Computed substitution energy, density of states near the Fermi level and change in volume per atom for ruthenium-doped crystals

The table that follows reports the substitution energy, density of states near the Fermi level and change in volume per atom of 8 ruthenium-doped crystals, each calculated with PBEsol in the unnamed code.

| crystal | crystal structure | defect | substitution energy (eV) | DOS within 0.4 eV of the Fermi level (states/eV per atom) | change in volume (%) |
|---|---|---|---|---|---|
| In5P3N2 | R3m | Ru-doped, cell of 30 atoms | 0.19 | 0.138 | -2.036 |
| IrGe4 | P3_121 | Ru-doped, cell of 30 atoms | 0.37 | 0.274 | -0.079 |
| IrO2 | P4_2/mnm | Ru-doped, cell of 24 atoms | -0.81 | 0.466 | -0.287 |
| CuRh2Si | Heusler | Ru-doped, cell of 32 atoms | 0.72 | 0.547 | 0.019 |
| PaIr3 | P4/mmm | Ru-doped, +2.4% biaxial strain in the (001) plane, cell of 32 atoms | 0.55 | 0.578 | -0.031 |
| CaFe2As2 | I4/mmm | Ru-doped, cell of 25 atoms | 0.03 | 0.625 | 1.321 |
| CoRh | WC type | Ru-doped, cell of 36 atoms | 0.05 | 1.252 | 0.441 |
| TaCo2 | cubic Laves | Ru-doped, cell of 24 atoms | 0.34 | 1.390 | 1.574 |

Among these crystals, Ru-doped TaCo2 has the largest change in volume per atom at 1.574 %, while Ru-doped In5P3N2 has the smallest at -2.036 %. Crystals with a higher density of states near the Fermi level tend to have a larger change in volume per atom as well. The trend does not hold for Ru-doped IrO2 and Ru-doped IrGe4. Although the density of states near the Fermi level of Ru-doped IrO2, 0.466 states/eV per atom, is higher than that of Ru-doped IrGe4, 0.274 states/eV per atom, its change in volume per atom is smaller, at -0.287 % against -0.079 %.